# Exercise: formation energy and volume per atom for crystals of space group R3

The table holds calculated formation energy and volume per atom for 18 crystals of space group R3. The method was LDA, and the program was VASP. The mean atomic mass was worked out from the formula. It is not a result of the calculations.

```
crystal,formation energy (eV/atom),volume per atom (Å³),mean atomic mass (u)
GaIn6Sb7,-0.09,32.786,115.07
Hg6TeSe5,-0.17,29.036,143.83
AlGa2InSe6,-0.52,21.539,75.51
Mg5ZnS6,-1.41,21.370,31.61
In4AgAu3,-0.16,20.067,144.76
SiGe7,0.12,19.967,67.06
LuAlGa2S6,-1.13,18.605,53.38
BaSr2Al3Si3H3,-0.54,18.564,40.07
Ag2BiSbO6,-1.06,13.398,64.25
Ag2BiAsO6,-0.99,12.707,59.56
Lu2TiGeO6,-3.32,12.290,56.64
YSc2InO6,-3.42,12.131,38.96
Ag2BiPO6,-1.21,12.125,55.17
ZnCdSn2O6,-1.81,11.835,51.12
HfTiPt2O6,-2.03,11.370,71.25
AlIn3O6,-2.28,11.267,46.74
LiTi2BiO6,-2.82,10.951,40.76
Mg2ZrGeO6,-3.00,10.253,30.85
```

SiGe7 has the highest formation energy in the table, 0.12 eV/atom. The lowest formation energy belongs to YSc2InO6, with -3.42 eV/atom. There is a trend. A larger volume per atom tends to go with a higher formation energy.

Compare Mg5ZnS6 and BaSr2Al3Si3H3. The volume per atom is larger for Mg5ZnS6, 21.370 Å³ against 18.564 Å³. Still, the formation energy of Mg5ZnS6 is lower, -1.41 eV/atom against -0.54 eV/atom. Lu2TiGeO6 and HfTiPt2O6 give a second exception. Lu2TiGeO6 has the larger volume per atom, 12.290 Å³ against 11.370 Å³. Yet its formation energy is lower, at -3.32 eV/atom against -2.03 eV/atom for HfTiPt2O6. The series Ag2BiPO6 -1.21 eV/atom, Ag2BiAsO6 -0.99 eV/atom, Ag2BiSbO6 -1.06 eV/atom changes one element down a group. The formation energy changes direction along the way. YSc2InO6 and Ag2BiPO6 are almost alike in volume per atom, with 12.131 Å³ and 12.125 Å³. In formation energy they are clearly apart, with -3.42 eV/atom and -1.21 eV/atom.